The table lists the surface energy, ionisation energy, band gap and mean nearest-neighbour distance of 7 films that contain aluminium. All values were calculated with r2SCAN in VASP.

```
crystal	crystal structure	film	surface energy (J/m²)	ionisation energy (eV)	band gap (eV)	mean nearest-neighbour distance (Å)
Al5AsP4(100)	Imm2	5.8 Å	1.1	5.7	0.66	2.343
AlP(11-20)	wurtzite	15.4 Å	1.0	5.9	2.24	2.340
Al2BAsP2(100)	Imm2	3.7 Å	0.8	6.0	2.18	2.055
Al4As3P(010)	Cm	4.0 Å	0.7	6.0	2.40	2.342
Ga3AlAs4(11-20)	P3m1	10.0 Å	0.7	5.4	1.62	2.431
AlInAsP(11-20)	P3m1	4.1 Å	0.6	5.9	2.32	2.373
AlIn2SbAs2(010)	Imm2	4.3 Å	0.5	4.9	1.29	2.556
```

In most cases, where the surface energy is higher, the mean nearest-neighbour distance is smaller. Al5AsP4(100) goes against this. Its surface energy is higher than that of Al2BAsP2(100) (1.1 J/m² against 0.8 J/m²). Yet its mean nearest-neighbour distance is larger (2.343 Å against 2.055 Å). Top of the range in surface energy: Al5AsP4(100), 1.1 J/m². Bottom: AlIn2SbAs2(010), 0.5 J/m².